Results for crystals of space group P6_3/mmc: minimum optical phonon frequency, maximum zone-centre phonon frequency without LO shift, density of states near the Fermi level and volume per atom

For 9 crystals of space group P6_3/mmc, the minimum optical phonon frequency, maximum zone-centre phonon frequency without LO shift, density of states near the Fermi level and volume per atom were calculated with LDA in SIESTA 5.4.2. The values are collected in the following table.

<table>
<tr><th>crystal</th><th>min. optical phonon at Γ (cm⁻¹)</th><th>max. phonon at Γ, no LO shift (cm⁻¹)</th><th>DOS within 0.2 eV of the Fermi level (states/eV per atom)</th><th>volume per atom (Å³)</th></tr>
<tr><td>InSn2N</td><td>−46.48</td><td>201</td><td>0.348</td><td>19.97</td></tr>
<tr><td>AgPbB</td><td>−227.17</td><td>517</td><td>0.201</td><td>18.36</td></tr>
<tr><td>Nb2AlC</td><td>85.73</td><td>673</td><td>0.390</td><td>14.11</td></tr>
<tr><td>GaTe</td><td>19.97</td><td>293</td><td>0.019</td><td>29.28</td></tr>
<tr><td>AgGeB</td><td>−73.47</td><td>696</td><td>0.153</td><td>14.44</td></tr>
<tr><td>InC</td><td>59.18</td><td>508</td><td>0.469</td><td>15.81</td></tr>
<tr><td>TaC</td><td>179.20</td><td>731</td><td>0.395</td><td>12.63</td></tr>
<tr><td>SrIrAs</td><td>54.55</td><td>253</td><td>0.763</td><td>22.12</td></tr>
<tr><td>NbTe2</td><td>33.00</td><td>264</td><td>0.817</td><td>24.98</td></tr>
</table>

The volume per atom and the maximum zone-centre phonon frequency without LO shift tend to move in opposite directions: where the volume per atom is larger, the maximum zone-centre phonon frequency without LO shift is mostly lower. One counterexample is GaTe, whose volume per atom of 29.28 Å³ is larger than that of InSn2N (19.97 Å³). Its maximum zone-centre phonon frequency without LO shift of 293 cm⁻¹ is nevertheless higher than the 201 cm⁻¹ found for InSn2N. A mean volume per atom of 14.18 Å³ is found for the 3 crystals that contain carbon, compared with 21.52 Å³ for the rest. The largest volume per atom in the table belongs to GaTe (29.28 Å³), the smallest to TaC (12.63 Å³). The table reports imaginary frequencies with a negative sign. Where one appears, the structure is unstable in its present form.